We calculate density, formation energy and mean nearest-neighbour distance for 14 crystals that contain indium with MACE-MPA-0+D3(BJ), running MACE 0.3.16, and list the results below. Unlike the other columns, the mean atomic mass is read off the formula rather than computed.

```
crystal        structure  density (g/cm³)  formation energy (eV/atom)  mean nearest-neighbour distance (Å)  mean atomic mass (u)
In2SbAs              R3m             5.58                      −0.089                                2.697                 106.6
Al3In3Sb2AsP3       P31m             4.51                      −0.167                                2.517                  69.7
AlIn5P2N4             Cm             5.78                      −0.172                                2.147                  59.9
In2AsP               R3m             5.12                      −0.176                                2.580                  83.9
In3AsP2            I-4m2             4.97                      −0.181                                2.579                  80.2
AlInAs2            F-43m             4.76                      −0.273                                2.506                  72.9
In4SeS3            P-3m1             4.71                      −0.580                                2.565                  79.3
In8SeS7              R3m             4.61                      −0.597                                2.542                  76.4
Li4Ga3InSe8          R3m             4.34                      −0.835                                2.409                  61.5
Y2InN3              C2/c             6.69                      −1.209                                2.384                  55.8
Sc8Al2GaInN12        P-1             4.96                      −1.610                                2.168                  31.9
Ba3In2O6          I4/mmm             6.29                      −2.369                                2.271                  67.1
TaNbIn2O8             P2             7.06                      −2.475                                1.976                  52.6
MgSc4HfIn2O12         C2             4.72                      −2.999                                2.007                  40.2
```

The formation energy spans from −2.999 eV/atom for MgSc4HfIn2O12 to −0.089 eV/atom for In2SbAs. The formation energy and the mean atomic mass tend to rise together here: a higher formation energy usually comes with a higher mean atomic mass. Compare AlIn5P2N4 with In8SeS7: the formation energy of AlIn5P2N4 is higher (−0.172 eV/atom against −0.597 eV/atom), and still its mean atomic mass is lower, at 59.9 u against 76.4 u. We split the table: 3 crystals contain oxygen and average −2.614 eV/atom for the formation energy, the remaining ones −0.535 eV/atom.